For 13 crystals that contain niobium I ran PBE calculations in FLEUR. The table shows the resulting densities of states at the Fermi level. The mean atomic mass isn't a calculated result. It follows directly from the formula.

```
crystal        structure  DOS at the Fermi level (states/eV per atom)  mean atomic mass (u)
ZrNb2               Fmmm                                        1.597                    92
NbGe2             I4/mmm                                        0.312                    79
NbGe2               Fddd                                        0.435                    79
NbSiC2            P6_3mc                                        0.447                    36
NbN            NiAs type                                        0.198                    53
ZrNbC2              R-3m                                        0.332                    52
NbBiSe4             Cmmm                                        0.243                   103
NbO2            P4_2/mnm                                        0.526                    42
Nb2NiWMo4         P4/mmm                                        1.229                   102
NbGe2               Cmcm                                        0.533                    79
NbSbSe4             Cmmm                                        0.318                    88
NbVN2              P-6m2                                        0.303                    43
Ti2TaNbSi2Ge2       Pmm2                                        0.503                    71
```

The density of states at the Fermi level ranges from 0.198 states/eV per atom for NbN up to 1.597 states/eV per atom for ZrNb2. I can't see any clear relation between the density of states at the Fermi level and the mean atomic mass in this table. NbO2 and NbGe2 (Cmcm) have nearly the same density of states at the Fermi level (0.526 states/eV per atom and 0.533 states/eV per atom), but their mean atomic mass differs clearly: 42 u against 79 u.